Mean nearest-neighbour distance and effective hole mass across crystals that contain aluminium

Table entries give the mean nearest-neighbour distance and effective hole mass for 17 crystals that contain aluminium. These values come from PBE calculations carried out in VASP.

```
crystal	mean nearest-neighbour distance (Å)	hole mass (mₑ)
AlGa4As5 (R3m)	2.49	0.07
AlInAs2 (R3m)	2.53	0.08
AlGa2SbP2 (I-4m2)	2.45	0.15
AlInAsP (R3m)	2.45	0.18
Al4SbAs2P (P-42m)	2.47	0.22
Al5InP6 (P31m)	2.39	0.40
Al5GaP6 (Cm)	2.38	0.41
YSc4AlInN7 (Imm2)	2.22	0.43
MgAl2C2 (P-3m1)	2.11	0.61
AlN (zinc blende)	1.91	0.65
Y4Sc2AlInN8 (Pm)	2.29	0.67
GdYAl2O6 (R32)	1.98	0.95
Mg2Al3InS8 (R-3m)	2.46	1.22
CaLaAlO4 (I4mm)	2.07	1.40
LaScAl2O6 (P-3m1)	1.95	1.75
MgAlInO4 (R3m)	1.96	2.65
AlP3O9 (Cc)	1.55	3.01
```

The mean nearest-neighbour distance ranges from 1.55 Å for AlP3O9 to 2.53 Å for AlInAs2. In general, the effective hole mass falls as the mean nearest-neighbour distance rises, though not in every case. The tendency does not hold for Mg2Al3InS8 and YSc4AlInN7: Mg2Al3InS8 has the larger mean nearest-neighbour distance, 2.46 Å against 2.22 Å, but a larger effective hole mass, 1.22 mₑ against 0.43 mₑ. The tendency is broken once more by CaLaAlO4 in comparison with AlN. Of the two, CaLaAlO4 shows the larger mean nearest-neighbour distance, 2.07 Å as opposed to 1.91 Å. Its effective hole mass of 1.40 mₑ is larger than that of AlN, which is 0.65 mₑ. The mean nearest-neighbour distance hardly separates GdYAl2O6 (1.98 Å) from MgAlInO4 (1.96 Å). The effective hole mass does, with 0.95 mₑ against 2.65 mₑ.